The electron affinity and band gap shown for the following 11 films with (010) faces that contain fluorine were obtained by calculation, with PBE as the method and Quantum ESPRESSO as the code.

| crystal | crystal structure | film | electron affinity (eV) | band gap (eV) |
|---|---|---|---|---|
| CaF2(010) | Pnma | 3.6 Å | 1.7 | 7.4 |
| YF3(010) | Pnma | 6.9 Å | 2.0 | 7.1 |
| SrMgF4(010) | Cmc2_1 | 7.4 Å | 1.8 | 6.3 |
| BaCa2F6(010) | Immm | 5.8 Å | 2.0 | 5.1 |
| Cs4RbF5(010) | C2/m | 4.3 Å | 0.9 | 4.4 |
| PbF2(010) | Pnma | 7.8 Å | 2.3 | 4.4 |
| Ca2ClF3(010) | – | 8 Å, Cl at the surface | 3.4 | 3.5 |
| Ca2HF3(010) | – | 8 Å, H at the surface | 2.2 | 3.2 |
| Ca2BrF3(010) | – | 8 Å, Br at the surface | 3.5 | 2.4 |
| Na3Ag2F5(010) | Immm | 4.9 Å | 3.5 | 1.7 |
| LiCoF4(010) | P2_1/c | 4.8 Å | 7.3 | 0.3 |

Of all entries, LiCoF4(010) shows the smallest band gap, 0.3 eV, while CaF2(010) shows the largest, 7.4 eV. As a rule, the band gap is smaller where the electron affinity is larger, though the trend is not strict. One exception is YF3(010). Its electron affinity of 2.0 eV is larger than the 0.9 eV of Cs4RbF5(010), but its band gap, 7.1 eV, is larger than that of Cs4RbF5(010), 4.4 eV.